### Results for crystals of space group I-42m: band gap, volume per atom, density and density of states near the Fermi level

Below are 7 crystals of space group I-42m, each with its band gap, volume per atom, density and density of states near the Fermi level as calculated with AM05 in SIESTA.

```
crystal,band gap (eV),volume per atom (Å³),density (g/cm³),DOS within 0.2 eV of the Fermi level (states/eV per atom)
Cu3SbSe4,0.00,22.736,5.7,0.4
CdCu2PbTe4,0.00,31.259,6.4,0.3
Cu3AsSe4,0.00,21.634,5.6,0.4
Cu2HgPbTe4,0.00,31.339,6.9,0.3
Cu3SbS4,0.00,19.409,4.7,0.3
Al2GaAsN4,0.00,12.007,4.4,0.1
Cu2GeO4,0.00,11.759,5.3,0.5
```

Cu2GeO4 marks the lower end of the volume per atom values with 11.759 Å³, and Cu2HgPbTe4 the upper end with 31.339 Å³. Crystals with a larger volume per atom mostly have a higher density as well. Counter to this tendency, the density of Cu3SbS4 (4.7 g/cm³) is lower than that of Cu2GeO4 (5.3 g/cm³), even though the volume per atom of Cu3SbS4 is larger (19.409 Å³ vs 11.759 Å³). Density is the mean atomic mass divided by the volume per atom. With the mass in u and the volume in Å³, multiplying by 1.6605 gives the density in g/cm³. Measured band gaps are usually larger than those from AM05. These results do not establish that every crystal listed can be synthesised. Some are known only as calculated structures.